The table lists 11 sheets that contain gallium with their mean nearest-neighbour distance and band gap. We calculated these values with rVV10, using the unnamed code.

\begin{tabular}{lrrr}
\hline
crystal & form & mean nearest-neighbour distance (Å) & band gap (eV) \\
\hline
GaInSbN & single layer & 2.2213 & 0.000 \\
GaSe & single layer & 2.4940 & 1.628 \\
GaNiS2Br2 & single layer & 2.4019 & 0.000 \\
GaInS2 & 4 layers & 2.4741 & 0.588 \\
Ga2TeSe & 2 layers & 2.5498 & 0.631 \\
Ga2GeTe4 & single layer & 2.8288 & 0.000 \\
Ga2Bi2As3Br3 & single layer & 2.5862 & 0.763 \\
GaS & 2 layers & 2.3737 & 1.603 \\
GaIn5Se6 & 2 layers & 2.6477 & 0.727 \\
GaGeSbTe4 & turned 180°, Te over Sb & 2.9106 & 0.000 \\
GaAsP2Se6 & 4 layers & 2.3859 & 0.544 \\
\hline
\end{tabular}

With mean nearest-neighbour distances of 2.4940 Å and 2.4741 Å, GaSe and GaInS2 are almost equal in mean nearest-neighbour distance. Their band gaps, 1.628 eV and 0.588 eV, are well apart. We find no clear trend between the mean nearest-neighbour distance and the band gap. The mean band gap is 0.210 eV over the 3 crystals that contain tellurium. It is 0.732 eV over the remaining crystals.